### Worked example: work function and density of states near the Fermi level of films with (001) faces

Here 17 films with (001) faces are set out with their work function and density of states near the Fermi level. None of these figures is measured: each was computed with LDA in VASP 6.6.1. All geometries were taken from earlier relaxations with PBE.

| crystal | crystal structure | film | work function (eV) | DOS within 0.2 eV of the Fermi level (states/eV per atom) |
|---|---|---|---|---|
| PdGe(001) | Pnma | 12.7 Å | 4.755 | 0.49 |
| AuSn4(001) | Ccce | 13.3 Å | 4.491 | 0.57 |
| AlPt(001) | P2_13 | 4.9 Å | 4.990 | 0.53 |
| Ag(001) | fcc | 12.4 Å | 4.652 | 0.28 |
| Mo(001) | bcc | 4.7 Å | 4.326 | 2.17 |
| YO(001) | rock salt | 14.5 Å | 3.201 | 0.38 |
| Ni2SiGe(001) | P2_1/m | 17.3 Å | 4.704 | 0.37 |
| Cu5Au(001) | – | 13 Å, Cu at the surface | 5.100 | 0.30 |
| NiB(001) | Cmcm | 4.5 Å | 5.524 | 0.35 |
| AlCo(001) | P2_13 | 6.9 Å | 4.689 | 1.19 |
| Al2Co(001) | P2/m | 19.0 Å | 4.609 | 0.59 |
| ZrTi2N3(001) | Immm | 18.6 Å | 3.737 | 0.44 |
| Na3HgPb2(001) | – | 8 Å, Pb at the surface | 3.621 | 0.41 |
| MnGe(001) | P2_13 | 7.1 Å | 4.617 | 0.86 |
| MoSi2(001) | I4/mmm | 7.9 Å | 4.634 | 0.54 |
| Pd2SiGe(001) | P2_1/m | 6.3 Å | 4.613 | 0.60 |
| HfTi2N3(001) | Immm | 18.5 Å | 3.642 | 0.43 |

The work function is largest for NiB(001) (5.524 eV) and smallest for YO(001) (3.201 eV). In this table there is no clear relation between the work function and the density of states near the Fermi level. Although Ni2SiGe(001) and AlCo(001) share practically the same work function (4.704 eV, 4.689 eV), their densities of states near the Fermi level of 0.37 states/eV per atom and 1.19 states/eV per atom are clearly apart.